## Mean nearest-neighbour distance, density and Fermi velocity across a set of crystals of space group R3m that contain arsenic

The table gives calculated values of the mean nearest-neighbour distance, density and Fermi velocity for 14 crystals of space group R3m that contain arsenic. The calculations were done in GPAW with PBEsol. The mean atomic mass in the table is not a result of the calculations. It follows directly from the formula of each crystal.

```json
[
  {"crystal": "YAsTeSe", "mean nearest-neighbour distance (Å)": 2.81, "density (g/cm³)": 5.82, "mean atomic mass (u)": 92.60, "mean Fermi velocity (×10⁵ m/s)": 3.89},
  {"crystal": "SnPbAs2", "mean nearest-neighbour distance (Å)": 2.72, "density (g/cm³)": 6.71, "mean atomic mass (u)": 118.94, "mean Fermi velocity (×10⁵ m/s)": 6.24},
  {"crystal": "GePbAs2", "mean nearest-neighbour distance (Å)": 2.60, "density (g/cm³)": 6.48, "mean atomic mass (u)": 107.42, "mean Fermi velocity (×10⁵ m/s)": 7.20},
  {"crystal": "CdSnAsP", "mean nearest-neighbour distance (Å)": 2.56, "density (g/cm³)": 5.24, "mean atomic mass (u)": 84.25, "mean Fermi velocity (×10⁵ m/s)": 3.77},
  {"crystal": "RuPbAs2", "mean nearest-neighbour distance (Å)": 2.45, "density (g/cm³)": 7.64, "mean atomic mass (u)": 114.53, "mean Fermi velocity (×10⁵ m/s)": 3.88},
  {"crystal": "RuSnAs2", "mean nearest-neighbour distance (Å)": 2.43, "density (g/cm³)": 6.49, "mean atomic mass (u)": 92.41, "mean Fermi velocity (×10⁵ m/s)": 4.74},
  {"crystal": "MgGeAsP", "mean nearest-neighbour distance (Å)": 2.42, "density (g/cm³)": 3.56, "mean atomic mass (u)": 50.71, "mean Fermi velocity (×10⁵ m/s)": 3.32},
  {"crystal": "ZnGeAs2", "mean nearest-neighbour distance (Å)": 2.42, "density (g/cm³)": 5.29, "mean atomic mass (u)": 71.96, "mean Fermi velocity (×10⁵ m/s)": 4.89},
  {"crystal": "Au2AsCl", "mean nearest-neighbour distance (Å)": 2.41, "density (g/cm³)": 9.09, "mean atomic mass (u)": 126.08, "mean Fermi velocity (×10⁵ m/s)": 5.26},
  {"crystal": "CdSiAs2", "mean nearest-neighbour distance (Å)": 2.41, "density (g/cm³)": 4.93, "mean atomic mass (u)": 72.58, "mean Fermi velocity (×10⁵ m/s)": 3.85},
  {"crystal": "HgRuAs2", "mean nearest-neighbour distance (Å)": 2.39, "density (g/cm³)": 8.08, "mean atomic mass (u)": 112.88, "mean Fermi velocity (×10⁵ m/s)": 3.70},
  {"crystal": "Ni2AsI", "mean nearest-neighbour distance (Å)": 2.30, "density (g/cm³)": 6.47, "mean atomic mass (u)": 79.80, "mean Fermi velocity (×10⁵ m/s)": 3.76},
  {"crystal": "In2AsN", "mean nearest-neighbour distance (Å)": 2.29, "density (g/cm³)": 6.25, "mean atomic mass (u)": 79.64, "mean Fermi velocity (×10⁵ m/s)": 3.81},
  {"crystal": "TlBAsP", "mean nearest-neighbour distance (Å)": 2.15, "density (g/cm³)": 6.77, "mean atomic mass (u)": 80.27, "mean Fermi velocity (×10⁵ m/s)": 5.94}
]
```

The density and the mean atomic mass seem to follow each other: in most cases, a crystal with a higher density also has a higher mean atomic mass. In2AsN departs from this tendency: its density is higher than that of CdSnAsP (6.25 g/cm³ against 5.24 g/cm³), yet its mean atomic mass is lower (79.64 u against 84.25 u). Although the atoms of CdSnAsP are heavier, it is the less dense of the two because they take up more room, with a volume per atom of 26.675 Å³ compared with 21.173 Å³ for In2AsN. Density is the mean atomic mass divided by the volume per atom, so the larger volume explains the result. Taking only the 3 crystals that contain germanium, the mean density comes out as 5.11 g/cm³, compared with 6.68 g/cm³ for the remaining ones.